### Calculated substitution energy, change in volume per atom and distance to the site's neighbours of bromine-doped crystals

I used VASP with rev-vdW-DF2 to calculate the substitution energy, change in volume per atom and distance to the site's neighbours of 11 bromine-doped crystals. The table collects the results.

```
crystal     crystal structure                      defect  substitution energy (eV)  change in volume (%)  mean distance to neighbours (Å)
VMoTe3Se                 P3m1  Br-doped, cell of 24 atoms                      -0.2                 -2.24                           2.6008
Mo2TeSe3                P-6m2  Br-doped, cell of 36 atoms                       0.0                 -0.95                           2.6037
Mo4Te3SeS4               P3m1  Br-doped, cell of 36 atoms                       0.2                 -0.71                           2.6382
W4TeSe6S                 P3m1  Br-doped, cell of 48 atoms                       0.0                 -0.45                           2.6486
ZrSnSeS3                 P3m1  Br-doped, cell of 24 atoms                      -0.6                 -0.29                           2.8028
TaMo3Se8                P-6m2  Br-doped, cell of 36 atoms                       0.9                 -0.15                           2.6393
ZrHfSe4                 P-3m1  Br-doped, cell of 36 atoms                      -0.4                  0.00                           2.8408
TaMoSe3S                 P3m1  Br-doped, cell of 24 atoms                       0.8                  0.30                           2.6307
WMoTe2S2                 P3m1  Br-doped, cell of 24 atoms                       1.0                  1.06                           2.6338
PtSn2Se2S4              P-3m1  Br-doped, cell of 36 atoms                      -0.1                  2.35                           2.8843
Sc2Ge2S5                P-3m1  Br-doped, cell of 36 atoms                       1.1                  2.38                           2.9349
```

No crystal here has a change in volume per atom above that of Br-doped Sc2Ge2S5 (2.38 %) or below that of Br-doped VMoTe3Se (-2.24 %). Crystals with a larger distance to the site's neighbours mostly have a larger change in volume per atom as well.

The tendency does not hold for Br-doped W4TeSe6S and Br-doped TaMoSe3S. The distance to the site's neighbours of Br-doped W4TeSe6S is larger (2.6486 Å against 2.6307 Å), but its change in volume per atom (-0.45 %) is smaller than that of Br-doped TaMoSe3S (0.30 %). Compared with Br-doped WMoTe2S2, Br-doped ZrSnSeS3 is also out of line. Its distance to the site's neighbours is larger (2.8028 Å against 2.6338 Å), whereas its change in volume per atom is smaller (-0.29 % against 1.06 %). A mean change in volume per atom of 0.66 % is found for the 7 crystals that contain sulfur, against -0.84 % for the remaining ones. The defects carry no charge, and each energy assumes that atoms are exchanged with the pure elements.